The following table gives band gaps for 8 crystals of space group P-1, as calculated by CP2K at the PBEsol level. All structures had been relaxed beforehand using r2SCAN. The mean atomic mass is not a calculated result. It follows from the chemical formula.

| crystal | mean atomic mass (u) | band gap (eV) |
|---|---|---|
| PdPt3Si4 | 100.50 | 0.000 |
| Ta2NbVSe8 | 94.79 | 0.000 |
| Rb4GeO4 | 53.17 | 2.499 |
| ScTaO4 | 48.32 | 3.421 |
| Rb4SiO4 | 48.22 | 2.580 |
| Li4V2WMoO8 | 33.59 | 0.000 |
| NbAlO4 | 30.65 | 2.783 |
| Al2SiO5 | 20.26 | 5.707 |

Band gap and mean atomic mass tend to move in opposite directions across the table. The tendency does not hold for Rb4GeO4 compared with Li4V2WMoO8. Although Rb4GeO4 has the larger band gap (2.499 eV, against 0.000 eV for Li4V2WMoO8), its mean atomic mass of 53.17 u is higher than the 33.59 u of Li4V2WMoO8. Band gaps from PBEsol generally underestimate measured values.